We calculated the lattice parameter a, minimum direct gap and density of 8 crystals of space group I422 with PBEsol, using VASP 6.6.1, and list them in the table. The mean atomic mass needs no calculation of the crystal, since it follows from the formula alone.

```
crystal,a (Å),minimum direct gap (eV),mean atomic mass (u),density (g/cm³)
CsKH2F4,5.925,6.49,31.25,3.2
SrAl2Te4,8.210,1.51,93.14,4.8
BaAl2Te4,8.454,1.65,100.24,4.9
NaAgB2Se4,7.207,1.04,58.55,5.4
KNaAl2Te4,8.321,1.48,78.31,4.4
Al2PbTe4,8.074,0.91,110.22,5.9
Sr2Hf2TeO5,5.816,1.69,73.98,7.5
NaAgB2S4,6.873,1.87,35.09,3.7
```

The largest minimum direct gap belongs to CsKH2F4 (6.49 eV) and the smallest to Al2PbTe4 (0.91 eV). On the whole, the minimum direct gap is smaller where the mean atomic mass is higher, although the rule is not strict. One exception is BaAl2Te4, which has a higher mean atomic mass than NaAgB2Se4 (100.24 u against 58.55 u) but a larger minimum direct gap (1.65 eV against 1.04 eV). The 5 crystals that contain tellurium have a mean minimum direct gap of 1.45 eV, against 3.13 eV for the others.